Crystals that contain oxygen: band gap and density

We calculated band gap and density for 6 crystals that contain oxygen. The method was r2SCAN. The program was VASP 6.6.1. The results are listed below.

```
crystal            structure  band gap (eV)  density (g/cm³)
CsP2H5O8                 P-1            6.4            2.814
Mg3ZnSi2O8              R-3m            4.6            4.061
Ba2MgGe2O7           P-42_1m            4.4            4.722
Zn2CdO3                I-4m2            0.5            6.079
AgMoO3      cubic perovskite            0.0            7.098
CuPtO2                  R-3m            0.0           10.924
```

The density ranges from 2.814 g/cm³ for CsP2H5O8 to 10.924 g/cm³ for CuPtO2. Crystals with a higher density mostly have a smaller band gap.